## Calculated outward shift of the neighbours, density of states near the Fermi level and maximum shift of a host atom for point defects in crystals that contain niobium

Here we turn to 12 point defects in crystals that contain niobium. Their outward shift of the neighbours, density of states near the Fermi level and maximum shift of a host atom, as calculated with PBEsol in Quantum ESPRESSO, are listed in the table that follows.

| crystal | crystal structure | defect | mean outward shift of neighbours (Å) | DOS within 0.4 eV of the Fermi level (states/eV per atom) | max. shift of a host atom (Å) |
|---|---|---|---|---|---|
| TaNbCo4 | F-43m | Co-on-Nb antisite, cell of 24 atoms | -0.047 | 1.425 | 0.2 |
| ZrTiNbN3 | Imm2 | Zr vacancy, cell of 29 atoms | 0.019 | 0.364 | 0.2 |
| TaNb3C4 | Pm-3m | C vacancy (next to 6 Nb), cell of 31 atoms | 0.106 | 0.362 | 0.1 |
| HfNbCN | P4/mmm | N vacancy, +1.5% biaxial strain in the (001) plane, cell of 31 atoms | 0.051 | 0.360 | 0.1 |
| NbMo | Cmmm | Mo vacancy, −1.5% biaxial strain in the (100) plane, cell of 31 atoms | -0.031 | 0.761 | 0.1 |
| Nb3In | Pm-3n | In vacancy, cell of 31 atoms | -0.068 | 1.328 | 0.1 |
| NbZn3 | Cu3Au type | Zn vacancy, cell of 31 atoms | -0.025 | 0.442 | 0.0 |
| TiNbCN | P4/mmm | N-on-C antisite, cell of 32 atoms | 0.036 | 0.381 | 0.0 |
| NbAlWC | P6_3mc | Al-on-W antisite, cell of 32 atoms | -0.018 | 0.420 | 0.0 |
| TaNbS2F4 | P4/mmm | Nb-on-Ta antisite, cell of 32 atoms | 0.025 | 0.456 | 0.0 |
| Ti2NbMoN4 | P-3m1 | Mo-on-Nb antisite, cell of 32 atoms | -0.020 | 0.560 | 0.0 |
| TaNb4N5 | P-6m2 | Nb-on-Ta antisite, cell of 40 atoms | 0.011 | 0.117 | 0.0 |

The table suggests that the density of states near the Fermi level generally runs against the outward shift of the neighbours: crystals whose outward shift of the neighbours is larger mostly have a density of states near the Fermi level that is lower. The tendency does not hold for the N-on-C antisite in TiNbCN and the Nb-on-Ta antisite in TaNb4N5. With a larger outward shift of the neighbours (0.036 Å against 0.011 Å), the N-on-C antisite in TiNbCN still has a higher density of states near the Fermi level (0.381 states/eV per atom against 0.117 states/eV per atom).

For the 5 crystals that contain nitrogen, the mean density of states near the Fermi level is 0.356 states/eV per atom, and for all the others it is 0.742 states/eV per atom. The density of states near the Fermi level ranges from 0.117 states/eV per atom for the Nb-on-Ta antisite in TaNb4N5 up to 1.425 states/eV per atom for the Co-on-Nb antisite in TaNbCo4.